For 9 crystals that contain palladium, the density of states near the Fermi level, density and volume per atom given below were calculated with HSE03 in the unnamed code. The column of mean atomic mass is fixed by the composition and does not depend on the calculations.

```
crystal      structure  DOS within 0.2 eV of the Fermi level (states/eV per atom)  mean atomic mass (u)  density (g/cm³)  volume per atom (Å³)
Ti2Pd3MoGe3       Amm2                                                       0.56                  81.0            8.778                15.319
Pd5PtC2             C2                                                       0.32                  93.9           11.873                13.132
In2Au2PdSb         R3m                                                       0.37                 142.0           10.363                22.747
Ti2Pd3WGe3        Amm2                                                       0.54                  90.7            9.845                15.307
AuPd5C2             C2                                                       0.26                  94.1           11.601                13.475
CoPd5C2             C2                                                       0.37                  76.9           10.293                12.403
Al2Pd            P-62m                                                       0.29                  53.5            5.878                15.104
NiPd5C2             C2                                                       0.32                  76.9           10.177                12.540
Ti2TaPd3Ge3       Amm2                                                       0.37                  90.4            9.662                15.541
```

The lowest density, 5.878 g/cm³, belongs to Al2Pd, and the highest, 11.873 g/cm³, to Pd5PtC2. Crystals with a higher mean atomic mass tend to have a higher density as well.

The trend does not hold for Ti2TaPd3Ge3 relative to CoPd5C2. The mean atomic mass is higher for Ti2TaPd3Ge3 (90.4 u) than for CoPd5C2 (76.9 u), while the density is lower for Ti2TaPd3Ge3 (9.662 g/cm³) than for CoPd5C2 (10.293 g/cm³). Ti2TaPd3Ge3 has the heavier atoms, yet its density is below that of CoPd5C2. The cause is the volume per atom, 15.541 Å³ against 12.403 Å³, which enters the density as the denominator under the mean atomic mass. In2Au2PdSb and Pd5PtC2 also break the trend: the mean atomic mass of In2Au2PdSb is higher, at 142.0 u compared with 93.9 u, yet its density is lower, at 10.363 g/cm³ compared with 11.873 g/cm³. Although the atoms of In2Au2PdSb are heavier than those of Pd5PtC2, In2Au2PdSb is the less dense crystal. Density is mean atomic mass over volume per atom, and the volume per atom of In2Au2PdSb, 22.747 Å³, exceeds that of Pd5PtC2, 13.132 Å³, enough to outweigh the greater mass. The 4 crystals that contain carbon have a mean density of 10.986 g/cm³, the others one of 8.905 g/cm³. These calculations say nothing about whether each crystal can be made. Some of them exist only on paper.